We calculated the surface energy relative to the bulk and H2 and ionisation energy for 10 films with (001) faces, using PBE in VASP 6.6.1, and collected the results in the table that follows.

\begin{tabular}{lrrrr}
\hline
crystal & crystal structure & film & surface energy against bulk and H2 (J/m²) & ionisation energy (eV) \\
\hline
SiGe2(001) & Cmcm & 6.6 Å, H-capped & 0.20 & 4.601 \\
Si2Ge(001) & C2/m & 13.5 Å, H-capped & 0.34 & 4.471 \\
Si(001) & diamond & 9.6 Å, H-capped & 0.47 & 5.111 \\
Si3Ge(001) & C2/m & 20.0 Å, H-capped & 0.47 & 4.610 \\
SiGe4(001) & C2/m & 16.5 Å, H-capped & 0.49 & 4.594 \\
SiGe2Sn(001) & C2/m & 21.3 Å, H-capped & 0.49 & 4.402 \\
Ge5Sn(001) & C2/m & 10.7 Å, H-capped & 0.51 & 4.578 \\
Ge(001) & diamond & 14.4 Å, H-capped & 0.57 & 4.551 \\
SiGe(001) & Pmma & 16.8 Å, H-capped & 0.63 & 4.634 \\
Sn(001) & diamond & 10.0 Å, H-capped & 0.64 & 4.828 \\
\hline
\end{tabular}

Knowing the surface energy relative to the bulk and H2 of a crystal here doesn't tell you much about its ionisation energy, since the two aren't related in any obvious way.